# Maximum shift of a host atom and density of states near the Fermi level computed for point defects in crystals that contain zinc

Calculations with PBEsol in Quantum ESPRESSO give the maximum shift of a host atom and density of states near the Fermi level of the 9 point defects in crystals that contain zinc shown in the table.

```
crystal     crystal structure                                             defect  max. shift of a host atom (Å)  DOS within 0.4 eV of the Fermi level (states/eV per atom)
MnZn                CsCl type                Zn-on-Mn antisite, cell of 32 atoms                           0.02                                                      0.603
Zn7Mo                   Fm-3m                       Mo vacancy, cell of 31 atoms                           0.02                                                      0.415
NbZn3              Cu3Au type                       Nb vacancy, cell of 31 atoms                           0.07                                                      0.410
Ti3Zn3N                 Fd-3m                       Ti vacancy, cell of 27 atoms                           0.09                                                      0.670
ZrZnNi4                 F-43m                Zr-on-Zn antisite, cell of 24 atoms                           0.11                                                      0.711
HfZn2             cubic Laves                Zn-on-Hf antisite, cell of 24 atoms                           0.12                                                      0.709
ZrZn                CsCl type                       Zr vacancy, cell of 31 atoms                           0.13                                                      0.635
Li4ZnRh2Pb                R3m  Zn-on-Li antisite (site 4 of 4), cell of 32 atoms                           0.22                                                      0.356
ZnCu2                  I4/mmm                   N interstitial, cell of 28 atoms                           0.25                                                      0.277
```

Knowing the maximum shift of a host atom of a crystal in this table says little about its density of states near the Fermi level. The density of states near the Fermi level ranges from 0.277 states/eV per atom for the N interstitial in ZnCu2 to 0.711 states/eV per atom for the Zr-on-Zn antisite in ZrZnNi4.